### Calculated effective electron mass, band gap, ionisation energy and electron affinity of single layers

For 6 single layers we calculated the effective electron mass, band gap, ionisation energy and electron affinity with PBE, using PySCF. The results are collected in the table below. The crystal structures used in these calculations had previously been relaxed with r2SCAN.

| crystal | electron mass (mₑ) | band gap (eV) | ionisation energy (eV) | electron affinity (eV) |
|---|---|---|---|---|
| InI3 | 1.3 | 1.9 | 6.4 | 4.50 |
| InCl3 | 0.8 | 3.9 | 8.2 | 4.28 |
| InBr3 | 0.6 | 3.1 | 7.4 | 4.29 |
| Bi2S3 | 0.1 | 1.1 | 6.4 | 5.31 |
| Bi2Se3 | 0.1 | 0.9 | 5.9 | 5.06 |
| Bi2Te3 | 0.1 | 0.9 | 5.4 | 4.50 |

Values of the ionisation energy range from 5.4 eV for Bi2Te3 to 8.2 eV for InCl3. A higher ionisation energy is, on the whole, accompanied by a larger band gap. Averaged over the 3 crystals that contain indium, the ionisation energy is 7.3 eV. For the other crystals the mean is 5.9 eV.